### Computed maximum shift of a host atom and outward shift of the neighbours for a set of point defects in crystals that contain caesium

We calculated the maximum shift of a host atom and outward shift of the neighbours of 18 point defects in crystals that contain caesium with PBEsol as implemented in the unnamed plane-wave code, and the values are collected in the table.

| crystal | crystal structure | defect | max. shift of a host atom (Å) | mean outward shift of neighbours (Å) |
|---|---|---|---|---|
| CsO2 | I4/mmm | O vacancy, −2% biaxial strain in the (001) plane, cell of 23 atoms | 0.634 | −0.63 |
| CsAs4F13 | I-4 | F vacancy (site 4 of 4), cell of 35 atoms | 0.378 | −0.35 |
| CsMnSb | P4/nmm | Sb vacancy, cell of 23 atoms | 0.329 | −0.26 |
| CsIO3 | R3m | O vacancy, cell of 34 atoms | 0.189 | −0.13 |
| CsCuC2 | P4_2/mmc | Cu vacancy, cell of 31 atoms | 0.114 | −0.01 |
| CsLuAsBr | P-6m2 | Br vacancy, cell of 31 atoms | 0.101 | 0.00 |
| Cs2PtI6 | Fm-3m | Cs vacancy, cell of 35 atoms | 0.020 | 0.01 |
| CsAgF3 | I4/mcm | Cs vacancy, cell of 29 atoms | 0.110 | 0.04 |
| Cs3NbO8 | I-42m | Cs vacancy (12-fold site), cell of 47 atoms | 0.311 | 0.09 |
| CsSeO4 | I4_1/amd | Cs vacancy, cell of 23 atoms | 0.411 | 0.09 |
| ThCs2Cl6 | P-3m1 | Cs vacancy, cell of 26 atoms | 0.146 | 0.09 |
| CsSrGa4H4 | P2/m | H vacancy (site 2 of 2), cell of 39 atoms | 0.389 | 0.10 |
| CsCl | CsCl type | Cs vacancy, cell of 31 atoms | 0.226 | 0.12 |
| CsRbOs4O12 | F-43m | Os vacancy, cell of 35 atoms | 0.489 | 0.16 |
| Cs2InAgBr3Cl3 | Fmm2 | Cl vacancy (4-fold site), cell of 29 atoms | 0.215 | 0.19 |
| CsRb3H4 | Pm-3m | Rb vacancy, cell of 31 atoms | 0.262 | 0.25 |
| CsRbO2 | Imm2 | Rb vacancy, cell of 31 atoms | 0.348 | 0.28 |
| CsLaS2 | R-3m | La vacancy, +2% biaxial strain in the (0001) plane, cell of 27 atoms | 0.412 | 0.40 |

The outward shift of the neighbours and the maximum shift of a host atom did not show any consistent trend with respect to each other in this set. A mean maximum shift of a host atom of 0.397 Å was found for the 6 crystals that contain oxygen, against 0.225 Å for the others.